**Calculated effective hole mass and effective electron mass of sheets that contain sulfur**

For 10 sheets that contain sulfur, effective hole mass and effective electron mass were calculated with GLLB-SC using GPAW. The results are given below. Structures used here come from an earlier relaxation with PBEsol.

| crystal | hole mass (mₑ) | electron mass (mₑ) |
|---|---|---|
| PbS | 0.19 | 0.176 |
| GeS | 0.22 | 0.190 |
| Sn3SO6 | 1.17 | 0.534 |
| MoS3 | 1.36 | 1.018 |
| As2S3 | 0.64 | 0.927 |
| W2SeS3 | 0.42 | 0.351 |
| Bi4Te3S3 | 0.29 | 0.169 |
| ZrHfTiSnS8 | 0.40 | 0.440 |
| GaSbSe2S | 0.46 | 0.371 |
| HgSbSeS2 | 0.57 | 0.404 |

Of all entries, MoS3 shows the largest effective electron mass (1.018 mₑ) and Bi4Te3S3 the smallest (0.169 mₑ). Where the effective hole mass is larger, the effective electron mass is usually larger too. The tendency does not hold for GaSbSe2S compared with ZrHfTiSnS8. With effective hole mass values of 0.46 mₑ and 0.40 mₑ, their effective electron masses are 0.371 mₑ and 0.440 mₑ, so the effective electron mass of GaSbSe2S is smaller.